# Calculated minimum direct gaps of crystals that contain oxygen

Listed below are 8 crystals that contain oxygen with their minimum direct gaps. The values were calculated in VASP 6.6.1 at the PBEsol0 level. Structural relaxation had been done beforehand with PBEsol. No calculation was needed for the mean atomic mass, which followed from the formula.

| crystal | structure | minimum direct gap (eV) | mean atomic mass (u) |
|---|---|---|---|
| AlGaO3 | R32 | 6.73 | 28.9 |
| VCdBiO6 | P-1 | 2.88 | 52.0 |
| NaLiTa2O6 | R32 | 5.20 | 48.8 |
| CdO | zinc blende | 1.59 | 64.2 |
| Ce2HfO6 | P-3m1 | 4.09 | 61.6 |
| Y3ReO8 | Cmcm | 3.53 | 48.4 |
| Na2O | Pn-3m | 2.51 | 20.7 |
| HfO2 | Pca2_1 | 6.99 | 70.2 |

In this set of crystals, the minimum direct gap gave no clear indication of the mean atomic mass. The largest minimum direct gap in the table, 6.99 eV, was found for HfO2. The smallest, 1.59 eV, was found for CdO.